Crystals that contain aluminium: density of states near the Fermi level, elastic constant C11, Debye temperature and heat capacity at 300 K

The density of states near the Fermi level, elastic constant C11, Debye temperature and heat capacity at 300 K given here for 10 crystals that contain aluminium were calculated, with PBEsol as the method and VASP as the code.

```
crystal               DOS within 0.2 eV of the Fermi level (states/eV per atom)  C11 (GPa)  elastic Debye temperature (K)  isobaric heat capacity at 300 K (J/(K·mol of atoms))
Sc3AlO (Pm-3m)                                                              0.6     202.43                          576.8                                                 22.33
NbAlNi2 (Heusler)                                                           0.6     238.46                          391.1                                                 24.16
TiAlN2 (I-42d)                                                              0.6     282.41                          672.5                                                 18.11
Ti3AlC (Pm-3m)                                                              0.6     346.91                          686.4                                                 20.78
Al2CuIr (P-6m2)                                                             0.6     250.72                          391.1                                                 23.60
Al2Pd (antifluorite)                                                        0.4     161.93                          345.7                                                 23.32
YAlAg2 (Heusler)                                                            0.4     115.19                          214.3                                                 25.06
Li2AlRh (F-43m)                                                             0.3     116.45                          418.7                                                 21.48
Sc3AlC (Pm-3m)                                                              0.2     234.23                          653.6                                                 21.70
Al4SbP3 (R3m)                                                               0.0     127.61                          416.2                                                 21.38
```

In most cases, the crystal with the higher Debye temperature has the lower heat capacity at 300 K. Compare Sc3AlO and Al4SbP3: Sc3AlO has a higher Debye temperature, 576.8 K against 416.2 K, and still its heat capacity at 300 K of 22.33 J/(K·mol of atoms) is higher than the 21.38 J/(K·mol of atoms) of Al4SbP3.